Calculated densities for crystals of space group P4/mmm

For 11 crystals of space group P4/mmm I calculated the densities with PBEsol+D3(BJ), using GPAW 26.7.0. The results are in the table below. Mean atomic masses are not from the calculations but from the formulas.

\begin{tabular}{lrr}
\hline
crystal & mean atomic mass (u) & density (g/cm³) \\
\hline
TaRu & 141.01 & 15.50 \\
CuAu & 130.26 & 15.56 \\
NiPt & 126.89 & 16.77 \\
NbRu & 96.99 & 10.75 \\
Ta2CN & 96.98 & 15.34 \\
MgCdS2 & 50.21 & 4.61 \\
CuCl2 & 44.82 & 3.14 \\
AlNi & 42.84 & 6.21 \\
Al2Cu & 39.17 & 4.23 \\
FeSi2 & 37.34 & 5.15 \\
Al3Cu & 36.12 & 4.23 \\
\hline
\end{tabular}

I see a general tendency for a higher density to go with a higher mean atomic mass. One exception is FeSi2: its density is higher than that of CuCl2 (5.15 g/cm³ against 3.14 g/cm³), yet its mean atomic mass is lower (37.34 u against 44.82 u). CuCl2 has the heavier atoms and still the lower density. Density is the mean atomic mass over the volume per atom, and each atom of CuCl2 takes up more room, 23.7 Å³ compared with 12.0 Å³ for FeSi2. I would not tell TaRu and Ta2CN apart by density (15.50 g/cm³ and 15.34 g/cm³), but their mean atomic mass values, 141.01 u and 96.98 u, differ clearly. For the crystals that contain aluminium, 3 in all, the density averages 4.89 g/cm³. For the remaining ones it averages 10.85 g/cm³. Of all entries, NiPt has the highest density, at 16.77 g/cm³, and CuCl2 has the lowest, at 3.14 g/cm³.